## Films that contain cobalt: calculated work function and maximum atomic spin moment

The table lists the work function and maximum atomic spin moment of 8 films that contain cobalt, as calculated at the PBEsol level with Quantum ESPRESSO 7.5.

| crystal | crystal structure | film | work function (eV) | max. spin moment of an atom (μB) |
|---|---|---|---|---|
| CaCoNiP2(100) | I-4m2 | 5.7 Å | 4.03 | 0.0 |
| CoNi2Pt3(110) | P4/mmm | 3.8 Å | 5.48 | 2.1 |
| CoPd(001) | C2/m | 17.5 Å | 4.89 | 2.0 |
| CoNiRu2(110) | Pmmm | 8.4 Å | 5.23 | 1.3 |
| CoNiPdPt(110) | P4mm | 7.5 Å | 5.13 | 2.1 |
| Fe2CoNi(110) | Pmmm | 4.0 Å | 4.94 | 2.8 |
| Fe3CoNiPt(110) | P4mm | 7.5 Å | 4.91 | 2.9 |
| MnCoAs(100) | Pmm2 | 5.3 Å | 4.34 | 3.4 |

Within this table, the maximum atomic spin moment shows no recognisable trend with the work function. The 3 crystals that contain platinum have a mean work function of 5.17 eV, while the mean for the others is 4.69 eV.